This table covers 9 crystals of space group P3m1. Its columns give the Debye temperature and elastic constant C44, computed with MACE-MPA-0 using MACE.

```
crystal,elastic Debye temperature (K),C44 (GPa)
TaCrMo2N4,621.89,149
Hf2Nb3VN6,461.12,132
CoNiRu,509.64,113
AlCuRh,369.74,53
AlGa2P3,420.37,37
Ge11C,315.03,31
Ga3SbAs2,253.83,24
AlGaInSb3,220.03,19
Mg2BeSeS2,289.79,9
```

The elastic constant C44 and the Debye temperature tend to move together. A higher elastic constant C44 usually comes with a higher Debye temperature. There can be exceptions. Compare Hf2Nb3VN6 with CoNiRu. The elastic constant C44 is 132 GPa for Hf2Nb3VN6 and 113 GPa for CoNiRu. The Debye temperature is 461.12 K for Hf2Nb3VN6 and 509.64 K for CoNiRu. So here the trend breaks, since the Debye temperature of Hf2Nb3VN6 is lower.

Whether all of these crystals can be made is a separate question. Calculations like these do not answer it. Some of the crystals exist only on paper.